Computed volume per atom and elastic constant C13 of crystals that contain aluminium

The data cover 12 crystals that contain aluminium. Their volume per atom and elastic constant C13 were computed in VASP at the PBEsol level.

```
crystal      structure  volume per atom (Å³)  C13 (GPa)
AlGa2In2As5        R3m                 24.91      33.98
AlIn3As4          P3m1                 26.81      29.82
Al4SbAs2P        P-42m                 23.75      52.61
AlFe3Co2        P4/mmm                 11.17     176.79
NbAl2Ru          I-4m2                 14.95     159.41
ZnAl2SiAs4       I-42m                 22.16      55.39
YSc2AlN4        I4/mmm                 11.44     123.67
AlCuIr            P3m1                 13.43     119.10
AlTlAsP            R3m                 24.87      34.04
Ti3AlRu2        P4/mmm                 14.62     149.93
Al3Sb2As         I-4m2                 27.09      44.39
ScAlSb2         P4/mmm                 24.23      32.65
```

The largest value of the elastic constant C13 is 176.79 GPa, for AlFe3Co2. The smallest is 29.82 GPa, for AlIn3As4. A higher elastic constant C13 tends to go with a smaller volume per atom. The rule does not hold for every pair. Al3Sb2As and ScAlSb2 form an exception. The elastic constant C13 of Al3Sb2As is 44.39 GPa, against 32.65 GPa for ScAlSb2. The volume per atom of Al3Sb2As is 27.09 Å³, which is larger than the 24.23 Å³ of ScAlSb2.